We calculated the volume per atom and density of 10 crystals of three elements with PBEsol, running the calculations in the unnamed plane-wave code. The table gathers the results. One column needs no calculation at all: the mean atomic mass comes straight from the formula.

| crystal | mean atomic mass (u) | volume per atom (Å³) | density (g/cm³) |
|---|---|---|---|
| Ga2SbAs (F-43m) | 84.03 | 25.60 | 5.45 |
| K2Al3Ga3 (R3m) | 46.04 | 21.74 | 3.52 |
| Al4Ga3P7 (R3m) | 38.14 | 20.32 | 3.12 |
| Al3BP4 (P-43m) | 26.96 | 17.99 | 2.49 |
| Cu4SiP10 (R3m) | 39.47 | 16.28 | 4.02 |
| Ti3NiSi4 (Pm) | 39.33 | 13.75 | 4.75 |
| CdHgO2 (P4/mmm) | 86.25 | 13.53 | 10.58 |
| Ni2RuSi3 (P-4m2) | 50.45 | 13.20 | 6.35 |
| Li4ClF3 (Pm-3m) | 15.03 | 10.54 | 2.37 |
| AlIrO4 (I4_1md) | 47.20 | 9.72 | 8.06 |

Sort the rows by density and the mean atomic mass mostly climbs along with it, so a higher density usually means a higher mean atomic mass. Ti3NiSi4 and K2Al3Ga3 run against this tendency. Ti3NiSi4 has the higher density of the two (4.75 g/cm³ and 3.52 g/cm³), while its mean atomic mass is lower (39.33 u and 46.04 u). The atoms of K2Al3Ga3 take up more room than those of Ti3NiSi4, at 21.74 Å³ against 13.75 Å³. That is why K2Al3Ga3 is less dense, even though its atoms are heavier.